# Computed density of states near the Fermi level and net spin moment per atom for a set of crystals of space group I4/mmm

We calculate the density of states near the Fermi level and net spin moment per atom of 8 crystals of space group I4/mmm with RPBE, using SIESTA 5.4.2, and collect the results in the table below. The crystal structures were relaxed with PBEsol before these calculations.

| crystal | DOS within 0.2 eV of the Fermi level (states/eV per atom) | net moment per atom (μB) |
|---|---|---|
| Ba2CuWO6 | 0.261 | 0.000 |
| BaMnPb2 | 0.725 | 0.000 |
| BaMnSn2 | 0.793 | 0.000 |
| Sr2RhO4 | 0.475 | 0.129 |
| Ba2Ni2S2OF2 | 0.542 | 0.237 |
| YCo2Pb2 | 0.850 | 0.288 |
| Ba2Co2S2OF2 | 0.376 | 0.636 |
| Ba2Fe2S2OF2 | 0.338 | 0.877 |

The net spin moment per atom goes up and down with no clear dependence on the density of states near the Fermi level. The 3 crystals that contain sulfur have a mean net spin moment per atom of 0.583 μB. The others average 0.083 μB.

The results do not show whether all of these crystals can be made. Some are known only from calculations.